Computed surface energy, work function and mean nearest-neighbour distance for films that contain antimony

Each of the 9 films that contain antimony in the table was calculated with PBEsol using the unnamed plane-wave code, and the columns give their surface energy, work function and mean nearest-neighbour distance.

| crystal | crystal structure | film | surface energy (J/m²) | work function (eV) | mean nearest-neighbour distance (Å) |
|---|---|---|---|---|---|
| ThSbTe(100) | P4/nmm | 6.6 Å | 0.92 | 3.6 | 3.102 |
| AuSn2Sb2(001) | C2/c | 6.5 Å | 0.40 | 4.4 | 2.681 |
| SrCaSb(100) | I4/mmm | 7.2 Å | 0.71 | 2.9 | 3.244 |
| BaZnPdSb2(110) | P4/nmm | 9.5 Å | 0.71 | 3.6 | 2.818 |
| Zr2Sb(100) | I4/mmm | 8.2 Å | 1.66 | 3.8 | 2.908 |
| In2AuSb3(010) | Imm2 | 20.9 Å | 0.45 | 4.7 | 2.715 |
| ZnSiSb2(11-20) | R3m | 10.7 Å | 0.52 | 4.6 | 2.551 |
| CoSbS(100) | Pmn2_1 | 5.4 Å | 1.30 | 4.8 | 2.198 |
| InBiSbAs(11-20) | R3m | 8.2 Å | 0.40 | 4.1 | 2.770 |

The mean nearest-neighbour distance and the work function run roughly against each other: a larger mean nearest-neighbour distance usually comes with a smaller work function. The trend does not hold for Zr2Sb(100) and BaZnPdSb2(110). With 2.908 Å, Zr2Sb(100) has the larger mean nearest-neighbour distance (against 2.818 Å for BaZnPdSb2(110)), but its work function is larger: 3.8 eV against 3.6 eV. Of the crystals listed, SrCaSb(100) has the largest mean nearest-neighbour distance, 3.244 Å, and CoSbS(100) the smallest, 2.198 Å.